**Densities of states near the Fermi level across crystals of space group Pmmm**

I ran TPSS calculations in VASP for 13 crystals of space group Pmmm, and the table collects the resulting densities of states near the Fermi level. Before these calculations, the structures had been relaxed with a different method, PBE. The mean atomic mass column comes from the chemical formula alone, not from the calculations.

| crystal | mean atomic mass (u) | DOS within 0.2 eV of the Fermi level (states/eV per atom) |
|---|---|---|
| Zr3Hf | 113.04 | 1.51 |
| HfTaV2Si4 | 71.71 | 0.60 |
| HfTaMo2Si4 | 82.96 | 0.56 |
| V4Si3Ge | 45.08 | 0.71 |
| MnFeNiPt | 91.14 | 1.03 |
| Hf2NbMoSi4 | 82.27 | 0.63 |
| ZrHf2MoSi4 | 82.06 | 0.56 |
| Ta4Si3Ge | 110.09 | 0.43 |
| Cd2Sn2TeSe3 | 103.34 | 0.18 |
| Hf2TiMoSi4 | 76.64 | 0.59 |
| HfTi3 | 80.52 | 1.65 |
| Ti2TaNbSi4 | 60.24 | 0.52 |
| Hf2VMoSi4 | 77.03 | 0.79 |

HfTi3 has the highest density of states near the Fermi level, at 1.65 states/eV per atom, while Cd2Sn2TeSe3 has the lowest, at 0.18 states/eV per atom. The mean atomic mass does not say much about the density of states near the Fermi level here. The two do not follow any clear pattern.